**Calculated refractive index, estimated Vickers hardness and elastic constant C13 of crystals that contain nitrogen**

The table below lists the refractive index, estimated Vickers hardness and elastic constant C13 of 6 crystals that contain nitrogen, which we calculate with r2SCAN in the unnamed code.

| crystal | long-wavelength refractive index | estimated Vickers hardness (GPa) | C13 (GPa) |
|---|---|---|---|
| GaN (wurtzite) | 2.33 | 17.3 | 95.0 |
| AlGa5N6 (R3) | 2.28 | 17.7 | 96.4 |
| GaAlN2 (P3m1) | 2.18 | 18.5 | 98.5 |
| Al3Ga2InN6 (P31m) | 2.23 | 16.3 | 100.9 |
| Si3N4 (P6_3/m) | 2.00 | 19.8 | 113.5 |
| AlGa2N3 (I-4m2) | 2.24 | 17.9 | 156.1 |

GaN has the highest refractive index in the table, 2.33, and Si3N4 has the lowest, 2.00. The estimated Vickers hardness and the refractive index largely run against each other: a higher estimated Vickers hardness usually comes with a lower refractive index. AlGa5N6 and Al3Ga2InN6 go against this tendency: AlGa5N6 has the higher estimated Vickers hardness (17.7 GPa against 16.3 GPa), yet its refractive index is higher (2.28 against 2.23).